### Formation energy and volume per atom of crystals that contain selenium

For 13 crystals that contain selenium we calculated the formation energy and volume per atom with SevenNet-l3i5+D3(BJ), using SevenNet 0.13.0, and the results are collected in the following table. These calculations say nothing about whether every crystal here can be synthesised. Some of them are known only from calculations.

| crystal | structure | formation energy (eV/atom) | volume per atom (Å³) |
|---|---|---|---|
| As2Se3 | P2_1/c | -0.10 | 23.9 |
| Bi2Sb2TeSe3S2 | Cm | -0.35 | 27.3 |
| Bi2Sb2Se3S3 | Cm | -0.37 | 25.4 |
| BeCd3Te2Se2 | P3m1 | -0.40 | 28.4 |
| GaAgSeS | I2_12_12_1 | -0.48 | 22.9 |
| Ga6TeSe2S3 | Cm | -0.58 | 24.2 |
| W2Se3S | P-3m1 | -0.67 | 19.3 |
| LiInSe2 | Pna2_1 | -0.86 | 25.8 |
| MgZnSe2 | P3m1 | -0.93 | 24.4 |
| Cs2NbCuSe4 | Fddd | -0.93 | 32.4 |
| La2ScAlSe6 | P4/mmm | -1.39 | 24.5 |
| Hf2Se3S | P-3m1 | -1.43 | 23.9 |
| Hf4SeS7 | P3m1 | -1.66 | 22.0 |

In this table the volume per atom and the formation energy are not related in any clear way.